### Log entry: density and volume per atom of crystals of space group I-4m2

The numbers in this table are calculated, not measured: density and volume per atom for 9 crystals of space group I-4m2, from PBE runs in VASP. Mean atomic mass is worked out from the formula, not computed in the runs.

| crystal | density (g/cm³) | volume per atom (Å³) | mean atomic mass (u) |
|---|---|---|---|
| GaP | 4.01 | 20.9 | 50.3 |
| Be7S | 1.47 | 13.5 | 11.9 |
| Al5P2 | 2.26 | 20.7 | 28.1 |
| B3AsN2 | 4.53 | 8.3 | 22.6 |
| Al3BN2 | 2.80 | 11.8 | 20.0 |
| TiMoBC2 | 6.37 | 9.3 | 35.7 |
| TaH4 | 8.89 | 6.9 | 37.0 |
| Ga3AsN2 | 5.71 | 15.1 | 52.0 |
| Al3AsN2 | 3.64 | 14.0 | 30.6 |

- On the whole, crystals with a higher mean atomic mass also have a higher density, though not every pair follows this.
- GaP and TiMoBC2 don't fit this. The mean atomic mass of GaP is higher (50.3 u vs. 35.7 u), but its density of 4.01 g/cm³ is lower than the 6.37 g/cm³ of TiMoBC2.
- The lower density of GaP comes from its atoms taking up more room: 20.9 Å³ per atom for GaP, 9.3 Å³ for TiMoBC2. That outweighs the heavier atoms, since density is mean atomic mass over volume per atom.